Crystals that contain copper and their calculated longitudinal speed of sound, minimum optical phonon frequency and transverse speed of sound

The table below gives the longitudinal speed of sound, minimum optical phonon frequency and transverse speed of sound of 7 crystals that contain copper, as calculated with PET-OMAD-S in UPET 0.3.1.

| crystal | longitudinal speed of sound (km/s) | min. optical phonon at Γ (cm⁻¹) | transverse speed of sound (km/s) |
|---|---|---|---|
| Li2CuP (P6_3/mmc) | 6.021 | -92 | 3.689 |
| TaCuRu2 (Heusler) | 5.040 | 152 | 2.344 |
| TiCu6W (Pmm2) | 5.018 | 93 | 2.559 |
| Cu3PSe4 (P-43m) | 4.445 | 57 | 2.234 |
| CuAg3 (Cu3Au type) | 4.106 | 115 | 1.948 |
| SrCuGe3 (I4mm) | 4.033 | 89 | 2.053 |
| Cu5AuSn2 (Amm2) | 3.813 | 61 | 1.733 |

In general, a higher transverse speed of sound is accompanied by a higher longitudinal speed of sound, though the relation is not strict. The tendency does not hold for TiCu6W and TaCuRu2. With a transverse speed of sound of 2.559 km/s, TiCu6W lies above TaCuRu2 at 2.344 km/s, yet the longitudinal speed of sound of TiCu6W is lower, with 5.018 km/s against 5.040 km/s. The transverse speed of sound ranges from 1.733 km/s for Cu5AuSn2 to 3.689 km/s for Li2CuP. Negative values in the phonon table are to be read as imaginary frequencies, and their presence shows that the structure, in this form, is not stable.